## Crystals of space group F-43m that contain lead: calculated band gap, formation energy and density

In this example we consider 10 crystals of space group F-43m that contain lead. For each of them the band gap, formation energy and density were calculated at the r2SCAN level using VASP 6.6.1, and the results are collected in the following table.

```
crystal     band gap (eV)  formation energy (eV/atom)  density (g/cm³)
Zn2CdPb               0.0                        0.29              8.6
CdAg2Pb               0.0                        0.14             10.2
Mg2CdPb               0.0                        0.05              6.3
Li2AgPb               0.0                       -0.30              7.3
SrNiWPbO6             2.6                       -2.19              8.5
SrCaHfPbO6            3.3                       -2.71              7.1
MgHfTiPbO6            2.5                       -2.76              7.3
NaHfNbPbO6            3.1                       -2.80              7.5
MgAl4PbO8             2.7                       -2.83              5.2
CaZrHfPbO6            3.6                       -3.14              7.3
```

The formation energy ranges from -3.14 eV/atom for CaZrHfPbO6 to 0.29 eV/atom for Zn2CdPb. There is a general tendency for the band gap to be smaller where the formation energy is higher. Not every crystal fits this picture. For SrCaHfPbO6 the formation energy is -2.71 eV/atom, which is higher than the -2.83 eV/atom of MgAl4PbO8, but for MgAl4PbO8 the band gap is 2.7 eV, and that of SrCaHfPbO6, 3.3 eV, is larger. Averaged over the 6 crystals that contain oxygen, the formation energy comes to -2.74 eV/atom, compared with 0.04 eV/atom for the others.